## Elastic constant C12, density and elastic constant C11 in a set of crystals of space group P-6m2 that contain molybdenum

We calculated the elastic constant C12, density and elastic constant C11 of 12 crystals of space group P-6m2 that contain molybdenum with SevenNet-l3i5, using SevenNet. The results are summarized in the table.

```
crystal    C12 (GPa)  density (g/cm³)  C11 (GPa)
W2MoN3           300           13.460     521.11
WMo2C3           295           10.825     563.45
CrMo3C2N2        280            8.222     505.38
VMo2C3           270            7.663     537.12
NbCo6Mo          223            9.511     307.92
AlCo6Mo          205            8.641     291.80
TaMoC2           191           11.379     471.36
Mo2AlC           163            7.150     324.37
Mo2SiC           144            7.567     306.97
Mo2GeC           143            8.638     288.51
NbAlMoC          106            6.626     226.54
KAgMo2C2          88            6.200     159.99
```

The density ranges from 6.200 g/cm³ for KAgMo2C2 to 13.460 g/cm³ for W2MoN3. Crystals with a higher elastic constant C12 tend to have a higher density as well. For CrMo3C2N2 and TaMoC2, the relation is reversed. The elastic constant C12 of CrMo3C2N2 is higher (280 GPa against 191 GPa), but its density is lower (8.222 g/cm³ against 11.379 g/cm³).